Calculated mean nearest-neighbour distance and surface energy of films with (10-10) faces

This table gives calculated values, not measured ones: the mean nearest-neighbour distance and surface energy of 10 films with (10-10) faces, obtained with SevenNet-0 in SevenNet.

| crystal | crystal structure | film | mean nearest-neighbour distance (Å) | surface energy (J/m²) |
|---|---|---|---|---|
| FePd(10-10) | R-3m | 4.6 Å | 2.479 | 1.687 |
| NbSiC2(10-10) | P6_3mc | 5.5 Å | 1.893 | 2.063 |
| NiS(10-10) | NiAs type | 9.0 Å | 2.281 | 0.123 |
| MoC(10-10) | NiAs type | 5.0 Å | 2.110 | 2.071 |
| IrTe2(10-10) | CdI2 type | 10.2 Å | 2.630 | 0.367 |
| Li5Al4(10-10) | P-3m1 | 15.4 Å | 2.713 | 0.773 |
| W2Mo(10-10) | CdI2 type | 11.6 Å | 2.532 | 4.410 |
| ZrRu2(10-10) | P6_3/mmc | 13.3 Å | 2.666 | 2.015 |
| ZnS(10-10) | P6_3mc | 4.4 Å | 2.212 | 0.703 |
| TaNbC2(10-10) | P-3m1 | 13.5 Å | 2.230 | 2.083 |

The mean nearest-neighbour distance ranges from 1.893 Å for NbSiC2(10-10) to 2.713 Å for Li5Al4(10-10). Sorting by mean nearest-neighbour distance leaves the surface energy without a recognizable pattern.